Listed below are the density, formation energy and volume per atom of 19 crystals that contain lanthanum, as calculated using r2SCAN and the VASP code.

| crystal | structure | density (g/cm³) | formation energy (eV/atom) | volume per atom (Å³) |
|---|---|---|---|---|
| La2Pt2SiGe | Pmm2 | 9.4 | -1.2464 | 22.6 |
| La2InRh2 | P4/mbm | 8.5 | -0.7972 | 23.4 |
| LaNi2Sn2 | I4/mmm | 7.9 | -0.5496 | 20.8 |
| LaLuCu2Te2O2 | P4mm | 7.8 | -2.0232 | 19.3 |
| LaCu2BiSe2O2 | P4mm | 7.8 | -1.4933 | 17.8 |
| Ac3La | Cu3Au type | 7.7 | 0.0145 | 44.0 |
| LaGa3Rh | I4mm | 7.6 | -0.7779 | 19.8 |
| LaAgO3 | R-3c | 7.3 | -1.9325 | 13.5 |
| La2MnNiO6 | Fm-3m | 7.1 | -2.8606 | 11.4 |
| La4PdO8 | Cmmm | 7.1 | -2.9694 | 14.3 |
| La3YTa2Nb2O16 | C2 | 6.7 | -3.5256 | 13.5 |
| Ba2LaSbO6 | Fm-3m | 6.5 | -2.9225 | 16.2 |
| LaNi2Si2 | I4/mmm | 6.4 | -0.7887 | 16.2 |
| LaTa2AlO8 | Cm | 6.3 | -3.1726 | 14.4 |
| LaAgSe2 | P2_12_12_1 | 6.1 | -1.4913 | 27.8 |
| LaYO3 | Cm | 6.0 | -3.8046 | 15.2 |
| LaScNb2O8 | I-4 | 5.5 | -3.3837 | 12.5 |
| Li2La2Si3O10 | I4/mmm | 5.1 | -3.0093 | 10.3 |
| LaMg2 | cubic Laves | 3.7 | -0.1560 | 28.2 |

The data suggest that the volume per atom is generally larger in crystals whose formation energy is higher. An exception is La2MnNiO6: its formation energy (-2.8606 eV/atom) is higher than that of LaYO3 (-3.8046 eV/atom), yet its volume per atom (11.4 Å³) is smaller than that of LaYO3 (15.2 Å³). The volume per atom is largest for Ac3La (44.0 Å³) and smallest for Li2La2Si3O10 (10.3 Å³). Those 11 crystals that contain oxygen show a mean volume per atom of 14.4 Å³, whereas the others show 25.4 Å³.